Densities of states near the Fermi level of crystals of two elements

Table of densities of states near the Fermi level, calculated with PBEsol in VASP, covering 15 crystals of two elements. The crystal structures used here come from relaxations done with PBE. The column of mean atomic mass was worked out from the formulae, not calculated.

```
crystal  structure  DOS within 0.2 eV of the Fermi level (states/eV per atom)  mean atomic mass (u)
CrP           Pnma                                                       0.89                    41
NbO2        rutile                                                       0.52                    42
AlCu3         Pmmn                                                       0.32                    54
Cr3Ge        Pm-3n                                                       0.79                    57
Ni2Cu5        C2/m                                                       0.59                    62
CoGe          C2/m                                                       0.58                    66
Mn2Sb       P4/nmm                                                       0.95                    77
ZrCu            Cm                                                       1.04                    77
WP2         Cmc2_1                                                       0.18                    82
Ge2Sn        P-3m1                                                       0.16                    88
BaGe          Cmcm                                                       0.36                   105
Nb5Sb4        I4/m                                                       0.46                   106
NbAg7        Im-3m                                                       1.66                   106
Rb5Au3        P3m1                                                       0.55                   127
TiW4          R-3m                                                       0.46                   157
```

Range of density of states near the Fermi level: from 0.16 states/eV per atom for Ge2Sn up to 1.66 states/eV per atom for NbAg7. No clear trend links the mean atomic mass to the density of states near the Fermi level here.